### Table of volume per atom and band gap for crystals that contain silicon

Calculated values of the volume per atom and band gap for 8 crystals that contain silicon are collected in the table. The calculations used PBE+D3(BJ) in CP2K. Usually, the band gaps calculated with PBE+D3(BJ) fall below the measured ones.

```
crystal    structure  volume per atom (Å³)  band gap (eV)
SiC             P3m1                 10.65           0.82
SiGe3Sn2          Cm                 26.44           0.00
Si4Ge3C         Amm2                 18.29           0.00
SrSi            Cmcm                 26.58           0.00
Ga2SiGeO7         Cm                 11.32           2.50
Si3N4         P6_3/m                 10.45           4.19
SiP2            Pa-3                 15.22           0.00
SiGeSn2O8       Imm2                 10.68           1.24
```

In most cases, a crystal with a larger band gap has a smaller volume per atom. Ga2SiGeO7 goes against this tendency. Its band gap is larger than that of SiC (2.50 eV against 0.82 eV), yet its volume per atom, 11.32 Å³, is larger than the 10.65 Å³ of SiC.